Calculations with WC in FLEUR yield the net spin moment per atom and density of states near the Fermi level for 8 films that contain cobalt. These values make up the table. The crystal structures had been relaxed beforehand with a different method, PBE.

| crystal | crystal structure | film | net moment per atom (μB) | DOS within 0.2 eV of the Fermi level (states/eV per atom) |
|---|---|---|---|---|
| AlCo(100) | – | 8 Å, Al at the surface | 0.302 | 1.02 |
| Co2PdPt(110) | Pmmm | 6.5 Å | 1.188 | 1.21 |
| CoPt(101) | P4/mmm | 10.9 Å | 1.152 | 1.21 |
| Co5Ni2(001) | – | 12 Å, Ni at the surface | 1.396 | 1.28 |
| Al2GaCo3(100) | – | 8 Å, Ga at the surface | 0.361 | 1.06 |
| CoIr(11-20) | R-3m | 8.0 Å | 0.913 | 1.47 |
| CoCu2(001) | – | 11 Å, Co at the surface | 0.621 | 0.93 |
| Al2Co3Si(100) | – | 8 Å, Si at the surface | 0.323 | 0.93 |

Where the density of states near the Fermi level is higher, the net spin moment per atom is usually larger too. CoIr(11-20) and Co2PdPt(110) form an exception. The density of states near the Fermi level of CoIr(11-20) (1.47 states/eV per atom) is higher than that of Co2PdPt(110) (1.21 states/eV per atom). Even so, the net spin moment per atom of CoIr(11-20) (0.913 μB) is smaller than that of Co2PdPt(110) (1.188 μB). Of all crystals in the table, Co5Ni2(001) has the largest net spin moment per atom, at 1.396 μB. The smallest net spin moment per atom belongs to AlCo(100), at 0.302 μB.